For 7 crystals that contain germanium I ran PBE calculations in VASP 6.6.1. The table gives the resulting formation energies. I took the mean atomic mass from the formula, not from the calculations.

```
crystal      structure  mean atomic mass (u)  formation energy (eV/atom)
Ti8Si7Ge          P2/m                    41                     -0.5168
KSrAl7Ge          P4mm                    39                     -0.1263
CsSrAl7Ge         P4mm                    48                     -0.0720
Si2GeSn2CN8         Pm                    35                      0.0176
Zr3GeSnC3          R3m                    63                      0.1135
Si4GeSn3          Fmm2                    68                      0.1329
SiGePb              Cm                   103                      0.2517
```

Crystals with a higher mean atomic mass mostly have a higher formation energy too. One exception: Ti8Si7Ge has a higher mean atomic mass than Si2GeSn2CN8, 41 u against 35 u, but its formation energy is lower, -0.5168 eV/atom against 0.0176 eV/atom. SiGePb has the highest formation energy in the table, 0.2517 eV/atom. Ti8Si7Ge has the lowest, -0.5168 eV/atom.

I cannot tell from these calculations whether every crystal here can be made. Some of them exist only on paper.